For 15 crystals that contain selenium, the density, formation energy and band gap were calculated with r2SCAN in GPAW 26.7.0 and are given in the table.

| crystal | density (g/cm³) | formation energy (eV/atom) | band gap (eV) |
|---|---|---|---|
| CuSe (Cmcm) | 5.983 | -0.186 | 0.000 |
| Ge4Se3S (P4/mmm) | 5.419 | -0.144 | 0.000 |
| Cu2Ag2TeSe (P4mm) | 8.021 | -0.056 | 0.000 |
| Na2Se (antifluorite) | 2.651 | -1.261 | 2.648 |
| GaSe (I4/mcm) | 5.236 | -0.482 | 0.261 |
| ZnSe (rock salt) | 6.376 | -0.527 | 0.000 |
| B2Se3 (P3_121) | 3.904 | -0.042 | 1.999 |
| ZnCd3Se2S2 (Cm) | 5.100 | -0.807 | 1.408 |
| AlGaSe2 (I4/mcm) | 4.470 | -0.683 | 0.321 |
| ZnAu2GeSe2S2 (Fmm2) | 6.836 | -0.257 | 0.000 |
| LiNbSe3 (C2/c) | 5.032 | -0.907 | 0.000 |
| Ga4TeSeS2 (Fmm2) | 4.652 | -0.444 | 0.261 |
| Li2ZnGeSe2S2 (Fmm2) | 3.633 | -0.955 | 1.669 |
| Ge2SeS (P4/mmm) | 5.110 | -0.143 | 0.000 |
| Pb4Te2SeS (C2/m) | 7.968 | -0.574 | 0.847 |

In general, the density is lower where the band gap is larger. Compared with LiNbSe3, Pb4Te2SeS goes against the tendency. Its band gap is larger (0.847 eV against 0.000 eV), but its density is higher (7.968 g/cm³ against 5.032 g/cm³).